Below are the Fermi velocity, formation energy and mean nearest-neighbour distance of 9 crystals that contain nitrogen. None of these numbers are measured. They come from HSE06 calculations done in the unnamed code.

```
crystal  structure  mean Fermi velocity (×10⁵ m/s)  formation energy (eV/atom)  mean nearest-neighbour distance (Å)
ScZrN2        R-3m                            9.16                     −2.0008                                2.261
ScHfN2        R-3m                            9.84                     −1.9968                                2.246
HfTaCN         R3m                            8.82                     −1.1981                                2.223
NbAlN2        P3m1                            3.62                     −0.8921                                1.940
Hf2NbN        Cmmm                            4.81                     −0.8129                                2.193
HfCuN2        P3m1                            3.34                     −0.5027                                2.024
NbGaN2        P3m1                            4.52                     −0.4332                                1.982
TaWN2         P3m1                            3.19                     −0.3082                                1.953
InCu2N        R-3m                            7.88                      0.6774                                2.268
```

In most cases, a crystal whose Fermi velocity is higher also has a mean nearest-neighbour distance that is larger. The trend does not hold everywhere. ScHfN2 has a higher Fermi velocity than InCu2N (9.84 ×10⁵ m/s vs. 7.88 ×10⁵ m/s), and still its mean nearest-neighbour distance (2.246 Å) is smaller than that of InCu2N (2.268 Å). The largest mean nearest-neighbour distance in the table belongs to InCu2N (2.268 Å), and the smallest to NbAlN2 (1.940 Å).